The following 11 crystals of two elements were calculated with revPBE in the unnamed code, and the table gives their densities. The mean atomic mass requires no calculation beyond the formula of each crystal.

```
crystal    structure  density (g/cm³)  mean atomic mass (u)
MgO        rock salt             3.39                    20
CaO        rock salt             3.21                    28
MgS      zinc blende             1.98                    28
ScS        rock salt             3.53                    39
MnO        rock salt             5.16                    35
NiPt          P4/mmm            15.46                   127
HfPd       CsCl type            12.58                   142
Ta2N       CdI2 type            15.20                   125
HgTe     zinc blende             7.14                   164
CuO             Cccm             5.75                    40
GaGe     zinc blende             4.72                    71
```

The highest density in the table belongs to NiPt (15.46 g/cm³), the lowest to MgS (1.98 g/cm³). A higher density mostly goes with a higher mean atomic mass in this set. A counterexample is NiPt against HgTe: its density is higher (15.46 g/cm³ against 7.14 g/cm³), but its mean atomic mass of 127 u is lower than the 164 u of HgTe. Density is mean atomic mass over volume per atom. The mean atomic mass of HgTe is higher than that of NiPt, but the volume per atom is larger, 38.1 Å³ against 13.6 Å³, and this makes HgTe the less dense crystal. Splitting the table by whether the crystals contain oxygen gives mean densities of 4.38 g/cm³ for those 4 crystals and 8.66 g/cm³ for the others.